Below are 13 crystals that contain tellurium with their density and volume per atom. The values come from PBEsol+D3(BJ) calculations run in SIESTA. The mean atomic mass is not a calculated result. It follows from the chemical formula.

| crystal | structure | mean atomic mass (u) | density (g/cm³) | volume per atom (Å³) |
|---|---|---|---|---|
| MgTe | R3m | 76 | 3.894 | 32.4 |
| MgCdTe2 | P3m1 | 98 | 4.932 | 33.0 |
| MgTe | NiAs type | 76 | 5.027 | 25.1 |
| MgCd2Te3 | Pm | 105 | 5.255 | 33.3 |
| Cd2TeSe | Pmn2_1 | 108 | 5.861 | 30.6 |
| Cd4Te3Se | Cm | 114 | 5.904 | 32.0 |
| ZnCdTe2 | P-4m2 | 108 | 5.907 | 30.4 |
| Sb2TeSe2 | R3m | 106 | 6.493 | 27.1 |
| GaAgHg2Te4 | I-42m | 136 | 7.175 | 31.5 |
| Bi2Sb2Te5S | P1 | 133 | 7.267 | 30.4 |
| Bi4Sb4Te10SeS | P1 | 135 | 7.332 | 30.7 |
| BiSbTe2Se | C2/m | 133 | 7.372 | 30.0 |
| Bi3SbTe6 | Cm | 151 | 7.867 | 32.0 |

Bi3SbTe6 has the highest density in the table, 7.867 g/cm³. The lowest density belongs to MgTe (R3m), at 3.894 g/cm³. Crystals with a higher mean atomic mass tend to have a higher density as well. Not every crystal fits. GaAgHg2Te4 has the higher mean atomic mass (136 u, against 133 u for BiSbTe2Se) but the lower density (7.175 g/cm³, against 7.372 g/cm³). Crystals that contain magnesium, 4 in all, average 4.777 g/cm³ in density, against 6.798 g/cm³ for the rest.